# The mean nearest-neighbour distance, work function and band gap of films that contain lead, calculated

Listed below are 8 films that contain lead with their mean nearest-neighbour distance, work function and band gap. All values were calculated with LDA, using Quantum ESPRESSO.

| crystal | crystal structure | film | mean nearest-neighbour distance (Å) | work function (eV) | band gap (eV) |
|---|---|---|---|---|---|
| RhPb(10-11) | P6/mmm | 7.6 Å | 2.657 | 4.444 | 0.00 |
| SnPb4Se5(100) | I4/mmm | 6.4 Å | 2.827 | 4.335 | 0.00 |
| GePb(11-20) | R-3m | 3.4 Å | 2.667 | 4.411 | 0.00 |
| Pb2TeSe(11-20) | R-3m | 6.6 Å | 2.985 | 4.671 | 0.00 |
| Pb5SeS4(100) | I4/mmm | 6.3 Å | 2.769 | 4.571 | 0.00 |
| Pb2SeS(010) | C2/m | 6.3 Å | 2.848 | 4.463 | 0.00 |
| NaTl3Pb2(110) | – | 8 Å, Pb at the surface | 3.226 | 4.117 | 0.00 |
| AlCo2Pb2(10-10) | P-3m1 | 3.5 Å | 2.430 | 4.579 | 0.00 |

The mean nearest-neighbour distance and the work function appear unrelated across this table. The mean nearest-neighbour distance ranges from 2.430 Å for AlCo2Pb2(10-10) to 3.226 Å for NaTl3Pb2(110).